# Density of states near the Fermi level and work function of films with (100) faces from calculation

The table below lists the density of states near the Fermi level and work function of 14 films with (100) faces, calculated at the r2SCAN level with the unnamed plane-wave code. The crystal structures used in these calculations had previously been relaxed at the PBE level.

```
crystal	crystal structure	film	DOS within 0.2 eV of the Fermi level (states/eV per atom)	work function (eV)
Ta4NbC5(100)	C2/m	9.1 Å	0.257	4.172
Cu2GeSe3(100)	Imm2	6.1 Å	0.374	5.298
NiPdSiGe(100)	Pmn2_1	5.2 Å	0.404	4.532
In4CuAg(100)	I422	13.8 Å	0.423	4.065
CuAuSn8(100)	C222	10.0 Å	0.427	4.386
NiGe(100)	Pnma	13.5 Å	0.457	4.723
FeCo(100)	Cmmm	8.5 Å	0.510	3.783
WAs2(100)	C2/m	16.0 Å	0.543	4.729
WMoN2(100)	Imm2	4.3 Å	0.657	4.247
La2AlGa3Ni2(100)	Cmmm	6.4 Å	0.833	3.710
VRuN(100)	I-4m2	4.0 Å	0.839	4.217
W5Mo2(100)	Fmmm	4.8 Å	0.893	4.156
FeNi(100)	C2/m	8.3 Å	0.934	4.857
Hf4CdPt(100)	C2/m	11.5 Å	0.959	4.250
```

Within this table, the work function and the density of states near the Fermi level show no clear relation to each other. Among the crystals in the table, Cu2GeSe3(100) has the largest work function (5.298 eV), whereas La2AlGa3Ni2(100) has the smallest (3.710 eV).

While the work function hardly differs between Ta4NbC5(100) (4.172 eV) and VRuN(100) (4.217 eV), the density of states near the Fermi level does, being 0.257 states/eV per atom for the former and 0.839 states/eV per atom for the latter. A mean work function of 4.851 eV is found for the 3 crystals that contain germanium, against 4.234 eV for the remaining crystals.